# Crystals of three elements: Young's modulus, elastic constant C11 and maximum zone-centre phonon frequency without LO shift

We calculate the Young's modulus, elastic constant C11 and maximum zone-centre phonon frequency without LO shift of 17 crystals of three elements with PET-OMAD-S, using UPET, and collect the results in the table below.

```
crystal            Young's modulus (GPa)  C11 (GPa)  max. phonon at Γ, no LO shift (cm⁻¹)
Zr2HfN3 (P-3m1)                      358      428.5                                   551
Ta3Al4C6 (R-3m)                      341      408.6                                   806
Ti2Ru3Mo (P4/mmm)                    266      393.0                                   346
CrReO6 (P4mm)                        180      336.0                                   929
YGa2N3 (P-3m1)                       202      327.0                                   596
LuInN2 (P4/mmm)                      277      323.8                                   493
Ti3AlB (Pm-3m)                       211      293.5                                   700
MgSnN2 (P3m1)                        154      221.5                                   657
HfGeS (P4/nmm)                       190      214.7                                   294
La3C2I (P-3m1)                        52      106.6                                   400
Lu2ZnS4 (spinel)                      68      101.8                                   349
AlIn6As7 (I-4m2)                      68       97.4                                   335
Al6BiSb5 (P-4m2)                      71       92.1                                   339
In5Sb4As (R3m)                        53       74.7                                   204
BaAlGa (P-6m2)                        55       73.0                                   260
In2AuSn2 (I4/mmm)                     28       70.7                                   116
Mo6SbTe8 (R-3)                        52       69.5                                   270
```

At the top of the range for Young's modulus stands Zr2HfN3 with 358 GPa. At the bottom stands In2AuSn2 with 28 GPa. Crystals with a higher Young's modulus mostly have a higher elastic constant C11 as well. The tendency does not hold for Ti3AlB and CrReO6. With 211 GPa against 180 GPa, Ti3AlB has the higher Young's modulus, yet its elastic constant C11 (293.5 GPa) is lower than that of CrReO6 (336.0 GPa). On average, the Young's modulus comes to 248 GPa for the 4 crystals that contain nitrogen and to 126 GPa for the rest.